Films that contain aluminium: surface energy, work function and mean nearest-neighbour distance

I ran PBEsol calculations in Quantum ESPRESSO for 12 films that contain aluminium, and the table gives the resulting surface energy, work function and mean nearest-neighbour distance.

| crystal | crystal structure | film | surface energy (J/m²) | work function (eV) | mean nearest-neighbour distance (Å) |
|---|---|---|---|---|---|
| Al2CoCu(110) | P4/mmm | 8.0 Å | 1.79 | 4.787 | 2.43 |
| AlAs(001) | rock salt | 13.1 Å | 0.53 | 4.756 | 2.58 |
| MgAlB4(100) | Immm | 6.1 Å | 2.72 | 4.652 | 1.90 |
| AlSb(100) | Cmcm | 10.9 Å | 0.52 | 4.500 | 2.74 |
| ZnAl4Cu(100) | I422 | 9.1 Å | 1.22 | 4.261 | 2.49 |
| Al3Ni(11-20) | R-3m | 8.5 Å | 1.43 | 4.216 | 2.47 |
| Al7Ni(11-20) | P-6m2 | 7.1 Å | 1.16 | 4.155 | 2.60 |
| AlCu(100) | C2/m | 10.8 Å | 1.75 | 4.125 | 2.44 |
| ScAlAg2(110) | Heusler | 9.2 Å | 1.37 | 4.072 | 2.77 |
| Zr2HfAl3Ni3(010) | Amm2 | 5.9 Å | 2.36 | 3.728 | 2.51 |
| NaAlGe(100) | P4/nmm | 6.2 Å | 0.69 | 3.709 | 2.73 |
| Sr2AlPd2(100) | Fdd2 | 5.1 Å | 0.95 | 2.891 | 2.68 |

There is a general tendency for the surface energy to be lower in crystals whose mean nearest-neighbour distance is larger, with some departures. Compare ScAlAg2(110) with AlAs(001). The mean nearest-neighbour distance is 2.77 Å for ScAlAg2(110) and 2.58 Å for AlAs(001), so it is larger for ScAlAg2(110), yet the surface energy of ScAlAg2(110), 1.37 J/m², is higher than the 0.53 J/m² of AlAs(001).

Of the crystals listed, ScAlAg2(110) has the largest mean nearest-neighbour distance, at 2.77 Å, while MgAlB4(100) has the smallest, at 1.90 Å. ZnAl4Cu(100) and Zr2HfAl3Ni3(010) are practically equal in mean nearest-neighbour distance (2.49 Å, 2.51 Å) yet differ clearly in surface energy (1.22 J/m², 2.36 J/m²).